**Elastic constant C33 and Young's modulus of crystals that contain titanium**

This data set holds 10 crystals that contain titanium with their elastic constant C33 and Young's modulus, all calculated with PET-OMAD-S using UPET.

| crystal | structure | C33 (GPa) | Young's modulus (GPa) |
|---|---|---|---|
| Ti3WN4 | P-3m1 | 648.1 | 431.30 |
| Hf2TiCN2 | P3m1 | 430.2 | 410.06 |
| HfTi5CN5 | P3m1 | 428.6 | 407.95 |
| HfTiC2 | I4_1/amd | 536.4 | 392.14 |
| Ti2TaNbN4 | R3m | 409.8 | 368.28 |
| TiTaNb2C2 | P3m1 | 320.2 | 192.15 |
| TiTaSiC | R3m | 316.4 | 148.40 |
| MgTiIn2N4 | P-6m2 | 207.8 | 135.98 |
| TiNb2Al | P4/mmm | 181.0 | 65.22 |
| TiCdP2 | R3m | 66.6 | 39.91 |

- The elastic constant C33 ranged from 66.6 GPa for TiCdP2 to 648.1 GPa for Ti3WN4.
- A higher elastic constant C33 tended to go with a higher Young's modulus in this table.
- Not every pair followed it. HfTiC2 had a higher elastic constant C33 than Hf2TiCN2 (536.4 GPa against 430.2 GPa), but a Young's modulus of 392.14 GPa, which was lower than the 410.06 GPa of Hf2TiCN2.
- The mean elastic constant C33 was 465.1 GPa for the 3 crystals that contain hafnium and 307.1 GPa for the rest.

These calculations did not show whether all of these crystals can be made, and some of them exist only on paper.